# Films with (001) faces and their surface energy and mean nearest-neighbour distance

This table covers 11 films with (001) faces. For each, it gives the surface energy and mean nearest-neighbour distance. We calculated them with MACE-MPA-0 in MACE 0.3.16.

```
crystal	crystal structure	film	surface energy (J/m²)	mean nearest-neighbour distance (Å)
CoCu(001)	P2/m	18.2 Å	1.6	2.46
ScNbO4(001)	I4_1/a	5.3 Å	0.5	1.93
InBi(001)	P4/nmm	20.1 Å	0.1	3.11
TiO2(001)	C2/m	6.3 Å	0.3	1.87
NiSi(001)	P2_13	11.2 Å	1.2	2.33
TiAl2(001)	I4_1/amd	6.0 Å	1.7	2.75
ZrTa2Si6(001)	C222	6.7 Å	2.0	2.61
GeO2(001)	P4_2/mnm	5.8 Å	0.9	1.81
Zr(001)	fcc	8.9 Å	1.4	3.10
Ta2NbC3(001)	Cmcm	4.4 Å	1.9	2.14
W2MoSi6(001)	Fmmm	13.6 Å	2.0	2.55
```

- The mean nearest-neighbour distance and the surface energy appear unrelated in this table.
- With 3.11 Å and 3.10 Å, InBi(001) and Zr(001) hardly differ in mean nearest-neighbour distance. In surface energy they clearly do, with 0.1 J/m² and 1.4 J/m².
- The 3 crystals that contain oxygen have a mean surface energy of 0.6 J/m². The others have a mean of 1.5 J/m².